# Calculated maximum atomic spin moment, Fermi velocity and degree of spin polarisation near the Fermi level of crystals that contain copper

The following table gives calculated values of the maximum atomic spin moment, Fermi velocity and degree of spin polarisation near the Fermi level for 14 crystals that contain copper. All calculations were carried out with LDA in FLEUR. The atomic positions and cells had been relaxed with PBE before the present calculations were made.

| crystal | structure | max. spin moment of an atom (μB) | mean Fermi velocity (×10⁵ m/s) | degree of spin polarisation (%) |
|---|---|---|---|---|
| MnCuTe2 | P-3m1 | 3.7 | 3.87 | 12.0 |
| MnCuTe2 | R-3m | 3.7 | 5.36 | 14.9 |
| TiCu | NiAs type | 0.3 | 1.39 | 19.2 |
| Co2CuRu | Cm | 1.4 | 2.16 | 22.8 |
| Fe2CoCu | Pmmm | 2.5 | 2.66 | 40.5 |
| AlCoCu2 | Cmmm | 1.2 | 2.73 | 46.1 |
| AlCoCu2 | P4/mmm | 1.2 | 2.55 | 52.7 |
| MnCuSe2 | R-3m | 3.8 | 5.53 | 54.7 |
| CoCu | C2/m | 1.5 | 2.82 | 60.8 |
| CoNi2Cu | P4mm | 1.6 | 2.50 | 61.7 |
| CoCu2 | I4/mmm | 1.6 | 3.31 | 63.2 |
| CoCuPd | P3m1 | 1.8 | 3.04 | 65.8 |
| CoCu | NiAs type | 1.5 | 2.89 | 67.0 |
| EuCuO2 | R-3m | 6.1 | 0.95 | 100.0 |

The values of the degree of spin polarisation near the Fermi level spanned the range between MnCuTe2 (P-3m1), with 12.0 %, and EuCuO2, with 100.0 %. In this table, knowing the maximum atomic spin moment of a crystal said little about its degree of spin polarisation near the Fermi level. Crystals that contain manganese, of which there were 3, had a mean degree of spin polarisation near the Fermi level of 27.2 %, compared with 54.5 % for all others.